### Calculated band gaps of crystals of space group P6_3mc

The table lists 10 crystals of space group P6_3mc with their band gaps, calculated with PBE0@PBE in GPAW 26.7.0. Geometries: relaxed earlier with PBEsol. Unlike the other columns, the mean atomic mass is fixed by the formula.

| crystal | mean atomic mass (u) | band gap (eV) |
|---|---|---|
| GaAl3N4 | 25.8 | 5.553 |
| AlGa2N3 | 34.7 | 4.503 |
| ZnS | 48.7 | 4.177 |
| AlIn2N3 | 49.8 | 2.105 |
| Zn2CdS3 | 56.6 | 3.350 |
| HfSiC2 | 57.6 | 2.490 |
| KMgSb | 61.7 | 1.873 |
| NaTlO | 81.1 | 2.423 |
| HfC | 95.3 | 1.857 |
| ZnTe | 96.5 | 2.962 |

Where the band gap is larger, the mean atomic mass is mostly lower. Against the tendency, the mean atomic mass of ZnTe is higher than that of AlIn2N3 (96.5 u against 49.8 u), although ZnTe has the larger band gap (2.962 eV against 2.105 eV).